I used VASP 6.6.1 with SOGGA to calculate the change in volume per atom and distance to the site's neighbours for 6 point defects in crystals that contain indium. The table gives the values I obtained.

\begin{tabular}{lrrrr}
\hline
crystal & crystal structure & defect & change in volume (\%) & mean distance to neighbours (Å) \\
\hline
CuInS2 & I-42d & 25\% Cd & 6.509 & 2.520 \\
InSb & zinc blende & Pd-doped, cell of 32 atoms & -2.464 & 2.542 \\
In8As5N3 & I-4m2 & Si-doped, cell of 32 atoms & -0.359 & 2.572 \\
InNi & CsCl type & Cd-doped, cell of 32 atoms & -0.191 & 2.708 \\
InCuSe2 & I-42d & Ca-doped, cell of 32 atoms & 4.186 & 2.776 \\
In2CuAsSe2 & I-4m2 & Br-doped, cell of 30 atoms & 1.965 & 2.785 \\
\hline
\end{tabular}

As far as this table shows, the distance to the site's neighbours does not follow the change in volume per atom in any obvious way.